### Formation energy, maximum zone-centre phonon frequency without LO shift and volume per atom of crystals that contain silicon, calculated

The table gives formation energy, maximum zone-centre phonon frequency without LO shift and volume per atom of 13 crystals that contain silicon. These are calculated values, obtained with PET-MAD-S 1.6 in UPET.

| crystal | structure | formation energy (eV/atom) | max. phonon at Γ, no LO shift (cm⁻¹) | volume per atom (Å³) |
|---|---|---|---|---|
| WMoSi4 | C2/m | -0.39 | 435.32 | 13.31 |
| TaWSi2Ge2 | C2/m | -0.13 | 332.63 | 14.67 |
| Zr2SiC | Pmm2 | -0.32 | 401.59 | 16.92 |
| ZrSiC2 | R3m | -0.05 | 777.02 | 13.41 |
| Si3GeC2 | Cm | 0.13 | 794.47 | 13.07 |
| SrCdSi3 | I4mm | -0.06 | 337.90 | 21.13 |
| TaSiC2 | P-4m2 | -0.01 | 763.20 | 12.21 |
| WMoSi4 | P4/nmm | -0.39 | 447.16 | 13.30 |
| Si3Ge3P8 | C2 | 0.11 | 487.23 | 19.50 |
| W5Si9Ge | Fmm2 | -0.26 | 437.97 | 13.51 |
| Si5GeN8 | I-4 | -1.03 | 949.22 | 9.81 |
| TiIrSi2 | P2_1/m | -0.64 | 446.32 | 14.13 |
| HfSi2C3 | P3m1 | -0.18 | 896.63 | 12.16 |

Crystals with a higher maximum zone-centre phonon frequency without LO shift mostly have a smaller volume per atom. Si3Ge3P8 and WMoSi4 (C2/m) do not fit. With 487.23 cm⁻¹ against 435.32 cm⁻¹, Si3Ge3P8 has the higher maximum zone-centre phonon frequency without LO shift. Its volume per atom, 19.50 Å³, is nonetheless larger than that of WMoSi4 (C2/m), 13.31 Å³. SrCdSi3 has the largest volume per atom in the table, at 21.13 Å³. Si5GeN8 has the smallest, at 9.81 Å³.